For 11 crystals of space group Cmmm, minimum direct gap and longitudinal speed of sound were calculated with r2SCAN, using VASP. The results are collected below.

```
crystal	minimum direct gap (eV)	longitudinal speed of sound (km/s)
SnPb3Te4	0.64	3.22
Pb4TeSe3	0.55	3.28
SnPb3Se4	0.16	3.49
SnPb3S4	0.15	3.84
HfSnO4	3.03	6.66
GeSn3O8	1.67	7.41
Si2SnPbO8	1.60	7.59
HfSi2SnO8	3.65	8.26
Si2GeSnO8	3.40	9.25
Si3GeO8	4.83	10.85
TiSi3O8	2.23	11.22
```

Crystals with larger minimum direct gaps mostly have higher longitudinal speeds of sound as well. SnPb3Te4 and SnPb3S4 go against this. SnPb3Te4 has the larger minimum direct gap (0.64 eV against 0.15 eV), yet its longitudinal speed of sound, 3.22 km/s, is lower than that of SnPb3S4, 3.84 km/s. The mean longitudinal speed of sound is 8.75 km/s among the 7 crystals that contain oxygen and 3.46 km/s among the others.